### Density of states near the Fermi level, Fermi velocity, density and shear modulus of elemental crystals

Calculated values of the density of states near the Fermi level, Fermi velocity, density and shear modulus are reported for 14 elemental crystals. Quantum ESPRESSO was used throughout, with PBE as the method.

| crystal | structure | DOS within 0.2 eV of the Fermi level (states/eV per atom) | mean Fermi velocity (×10⁵ m/s) | density (g/cm³) | shear modulus (GPa) |
|---|---|---|---|---|---|
| Li | bcc | 0.479 | 8.404 | 0.6 | 4.34 |
| Re | fcc | 0.870 | 7.134 | 20.6 | 181.62 |
| Ge | Pm-3m | 0.482 | 13.890 | 6.1 | 23.73 |
| Tc | fcc | 1.121 | 6.714 | 11.2 | 140.38 |
| Ti | fcc | 1.724 | 3.367 | 4.6 | 36.90 |
| Si | Pm-3m | 0.432 | 13.081 | 2.9 | 27.34 |
| Sr | bcc | 1.291 | 2.790 | 2.7 | 6.40 |
| Lu | fcc | 1.543 | 3.389 | 10.1 | 26.28 |
| Sc | fcc | 1.974 | 2.600 | 3.0 | 22.63 |
| Fe | fcc | 1.571 | 3.673 | 8.8 | 139.60 |
| Ag | fcc | 0.274 | 13.880 | 10.0 | 28.10 |
| Pm | fcc | 1.384 | 4.376 | 7.1 | 22.01 |
| Y | fcc | 1.615 | 3.366 | 4.6 | 22.56 |
| Sn | Pm-3m | 0.595 | 13.047 | 6.7 | 11.87 |

Among the crystals considered, Re has the highest shear modulus, at 181.62 GPa, while the lowest shear modulus, 4.34 GPa, is obtained for Li. In most cases, the shear modulus is higher where the density is higher. This tendency does not hold for Pm and Si. Although Pm has the higher density of the two (7.1 g/cm³ against 2.9 g/cm³), its shear modulus, 22.01 GPa, is lower than that of Si, 27.34 GPa.